For 11 crystals of the NiAs type, the lattice parameter c, Debye temperature and density were calculated with PET-OMAD-S. The calculations were run in UPET, and the results are collected in the table below.

```
crystal,c (Å),elastic Debye temperature (K),density (g/cm³)
SiSn,6.92,245.8,5.50
HgTe,7.42,81.9,9.90
IrPb,5.61,193.5,15.97
SrO,6.16,397.5,5.20
InAs,6.83,177.8,6.84
SnTe,7.66,144.2,6.47
NbP,6.68,526.1,6.61
MgS,6.16,506.1,2.67
ZrSi,6.96,356.8,4.97
AlAg,8.83,286.2,6.95
SiC,4.73,1076.5,3.99
```

The density ranges from 2.67 g/cm³ for MgS to 15.97 g/cm³ for IrPb. In general, the density falls as the Debye temperature rises, though not in every case. The tendency does not hold for NbP and ZrSi: NbP has the higher Debye temperature, 526.1 K against 356.8 K, but a higher density, 6.61 g/cm³ against 4.97 g/cm³. AlAg and SnTe likewise do not follow the tendency. With 286.2 K, AlAg has a higher Debye temperature than SnTe, which reaches 144.2 K. The density of AlAg is nonetheless higher, at 6.95 g/cm³ against 6.47 g/cm³.